## Table of lattice parameter a and lattice parameter b for crystals of space group Pm that contain chlorine

Below are the lattice parameter a and lattice parameter b of 6 crystals of space group Pm that contain chlorine. The calculations used r2SCAN+D3(BJ) as implemented in VASP.

```
crystal      a (Å)  b (Å)
Be4IBr6Cl   5.5906   5.54
ZrTiP2Cl2   5.9665   3.57
Bi4Se3SCl4  7.2121   4.01
Bi4SeS3Cl4  7.7294   4.00
Bi4S4ICl3   8.1897   4.04
Bi4S4I3Cl   8.5063   4.13
```

The lattice parameter b is largest for Be4IBr6Cl, at 5.54 Å, and smallest for ZrTiP2Cl2, at 3.57 Å. Sorting the rows by lattice parameter b leaves the lattice parameter a without any recognisable pattern. The 3 crystals that contain iodine have a mean lattice parameter b of 4.57 Å, the others a mean of 3.86 Å.